# Lattice parameters a across crystals of space group R-3 that contain sulfur

The table below covers 6 crystals of space group R-3 that contain sulfur. The lattice parameters a in it were calculated with rev-vdW-DF2, using VASP 6.6.1. Keep in mind that the mean atomic mass comes from the formula, not from the calculations.

```
crystal,a (Å),mean atomic mass (u)
SnPS3,6.5976,49.2
CdSnP2S6,6.4269,48.5
Sn2S3O12,8.5122,30.9
SiSbS3,6.4363,49.2
MoSn2S6,6.3960,58.4
CrSiS3,5.9191,35.3
```

The lattice parameter a spans from 5.9191 Å for CrSiS3 up to 8.5122 Å for Sn2S3O12. Lattice parameter a and mean atomic mass don't seem to be connected in any clear way for these crystals.